Calculations with PBE in FLEUR provided the band gaps for the 15 crystals that contain calcium in the following table. Before these calculations, all structures had been relaxed with PBEsol. The column of mean atomic mass derives from the chemical formula rather than from the calculations.

| crystal | mean atomic mass (u) | band gap (eV) |
|---|---|---|
| Ca2ZrTiO6 (P4mm) | 32 | 3.026 |
| Ca2TiSnO6 (P4/mmm) | 34 | 1.871 |
| CaMgCl4 (P4/mmm) | 34 | 3.327 |
| CaZnO2 (I4_1/amd) | 34 | 2.550 |
| CaS (rock salt) | 36 | 2.293 |
| Sr2CaF6 (Immm) | 37 | 7.095 |
| CaBrF (P4/nmm) | 46 | 5.155 |
| CaAl2Se4 (I-4) | 59 | 3.002 |
| CaRh2P2 (I4/mmm) | 62 | 0.000 |
| Ca2AgSn (Amm2) | 77 | 0.000 |
| Ca3Y3Sn2 (Pmmm) | 78 | 0.000 |
| CaSn (Cmcm) | 79 | 0.000 |
| CaPd2 (cubic Laves) | 84 | 0.000 |
| CaPb2Sb2 (P-3m1) | 140 | 0.000 |
| CaBi2 (Cmcm) | 153 | 0.000 |

Where the band gap is larger, the mean atomic mass is in most cases lower. This does not hold for CaBrF and Ca2TiSnO6. The band gap of CaBrF is larger (5.155 eV against 1.871 eV), while its mean atomic mass is higher (46 u against 34 u). The 4 crystals that contain tin have a mean band gap of 0.468 eV, while the others average 2.404 eV.